Listed here are mean nearest-neighbour distance and density of states near the Fermi level for 11 crystals of space group R3m that contain nitrogen. They were obtained from calculations with CP2K at the PBE level.

| crystal | mean nearest-neighbour distance (Å) | DOS within 0.2 eV of the Fermi level (states/eV per atom) |
|---|---|---|
| ZrTi2MoN4 | 2.158 | 0.5 |
| HfMoCN | 2.199 | 0.4 |
| Al2Ga3As3N2 | 2.202 | 0.1 |
| ZrTaCN | 2.230 | 0.3 |
| ZrVSiN | 2.239 | 0.6 |
| HfNbCN | 2.247 | 0.3 |
| ZrNbCN | 2.260 | 0.3 |
| Zr3N2 | 2.278 | 0.7 |
| ZrTaSiN | 2.329 | 0.4 |
| ZrNbSiN | 2.345 | 0.3 |
| Ga2In2Sb3N | 2.532 | 0.3 |

Ga2In2Sb3N has the largest mean nearest-neighbour distance in this set (2.532 Å). The smallest value is that of ZrTi2MoN4 (2.158 Å). No clear relation between the density of states near the Fermi level and the mean nearest-neighbour distance is apparent in this table. No monotonic change of the mean nearest-neighbour distance is found in the series ZrVSiN 2.239 Å, ZrNbSiN 2.345 Å, ZrTaSiN 2.329 Å.